Minimum direct gap, ionisation energy and electron affinity of films with (10-10) faces

Here you find 9 films with (10-10) faces, each with its minimum direct gap, ionisation energy and electron affinity. These numbers come from SCAN calculations run in VASP 6.6.1. For the geometry, we used structures that had already been relaxed with PBEsol.

| crystal | crystal structure | film | minimum direct gap (eV) | ionisation energy (eV) | electron affinity (eV) |
|---|---|---|---|---|---|
| CdPbS2(10-10) | R-3m | 5.8 Å | 1.5 | 5.242 | 3.847 |
| Al6SbAs5(10-10) | P31m | 12.2 Å | 1.7 | 5.480 | 3.845 |
| AlSb(10-10) | wurtzite | 11.3 Å | 1.3 | 5.037 | 3.843 |
| AlAs(10-10) | wurtzite | 13.9 Å | 2.0 | 5.588 | 3.833 |
| SiGe(10-10) | wurtzite | 13.6 Å, H-capped | 0.9 | 4.532 | 3.603 |
| Al5GaSeC3S2(10-10) | – | 10 Å, Ga at the surface | 1.7 | 5.155 | 3.440 |
| AlN(10-10) | wurtzite | 8.1 Å | 3.1 | 5.891 | 2.898 |
| LiIO3(10-10) | P6_3 | 9.4 Å | 4.2 | 6.804 | 2.573 |
| SiC(10-10) | P6_3mc | 10.7 Å, H-capped | 2.9 | 5.205 | 2.256 |

In most cases, the crystal with the larger minimum direct gap also has the higher ionisation energy. SiC(10-10) and Al6SbAs5(10-10) go against this tendency. With a minimum direct gap of 2.9 eV, SiC(10-10) is above Al6SbAs5(10-10) (1.7 eV), while the ionisation energy of SiC(10-10), 5.205 eV, is lower than that of Al6SbAs5(10-10), 5.480 eV. Of all crystals here, SiGe(10-10) comes out with the smallest minimum direct gap, 0.9 eV. At the other end is LiIO3(10-10), with 4.2 eV.